We calculated the net spin moment per atom, volume per atom and formation energy for 8 crystals of four elements, using PBE in VASP 6.6.1, and collected the results in the table that follows. Keep in mind that the mean atomic mass is fixed by the formula and isn't calculated.

| crystal | structure | mean atomic mass (u) | net moment per atom (μB) | volume per atom (Å³) | formation energy (eV/atom) |
|---|---|---|---|---|---|
| V2Fe8Co13B6 | Fm-3m | 48 | 0.923 | 9.90 | -0.22 |
| MnFe2GeB | I4/mcm | 50 | 1.087 | 11.49 | -0.07 |
| V2Cr2BP2 | P-62m | 40 | 0.086 | 11.68 | -0.52 |
| Ti6Mn2BC4 | R-3m | 35 | 0.366 | 12.13 | -0.46 |
| LaRu2BiO6 | R3 | 65 | 0.198 | 12.60 | -1.53 |
| ZnCdCuO3 | Imm2 | 48 | 0.168 | 13.21 | -0.91 |
| BaFe3NiC | P6/mmm | 63 | 1.035 | 13.93 | 0.29 |
| Zr4Co3As6P2 | P-4m2 | 70 | 0.114 | 16.77 | -0.78 |

If you run down the column, MnFe2GeB has the largest net spin moment per atom at 1.087 μB, and V2Cr2BP2 has the smallest at 0.086 μB. There is a tendency here: where the net spin moment per atom is larger, the formation energy is usually higher too. Compare LaRu2BiO6 with V2Cr2BP2. The net spin moment per atom is larger for LaRu2BiO6 (0.198 μB against 0.086 μB), but the formation energy of LaRu2BiO6 is lower (-1.53 eV/atom against -0.52 eV/atom). Averaged over the 3 crystals that contain iron, the net spin moment per atom is 1.015 μB. For the remaining ones it is 0.186 μB.